**Crystals of four elements and their calculated minimum direct gaps**

In the table below are the minimum direct gaps of 13 crystals of four elements. These values were not taken from elsewhere but calculated by us with LDA in VASP 6.6.1. We took the crystal structures as relaxed earlier with rVV10. No calculation stands behind the mean atomic mass, which we obtained from the formula of each crystal.

```
crystal      structure  mean atomic mass (u)  minimum direct gap (eV)
Ba2NbBiO6         Pmm2                    67                    2.230
HfGe3Sn2O9        P4mm                    52                    2.132
MgGeSn2O4           Pm                    50                    1.963
LaNbPb2O6         Pmm2                    74                    1.948
AlGaS2Br2         Pmm2                    53                    1.363
WMo3Te6Se2        P3m1                   116                    0.889
Ge4TeSeS2           Pm                    70                    0.755
Sn4TeSeS2           Pm                    93                    0.752
Ge4SnTe4S          R3m                    95                    0.691
Ge4Sn4TeSe7         Pm                    90                    0.653
Ge4Sn4Te9S3         P1                   100                    0.405
GeSnTeSe            Pm                    99                    0.399
GeBi2Te2Se2        R3m                   129                    0.218
```

Among these crystals, Ba2NbBiO6 has the largest minimum direct gap, at 2.230 eV, while GeBi2Te2Se2 has the smallest, at 0.218 eV. The table suggests that a larger minimum direct gap goes, more often than not, with a lower mean atomic mass.

The comparison between WMo3Te6Se2 and Ge4Sn4TeSe7 runs the other way. Although the minimum direct gap of WMo3Te6Se2 is larger, at 0.889 eV against 0.653 eV, its mean atomic mass is higher, at 116 u against 90 u. The 4 crystals that contain oxygen have a mean minimum direct gap of 2.068 eV, against 0.681 eV for the remaining ones.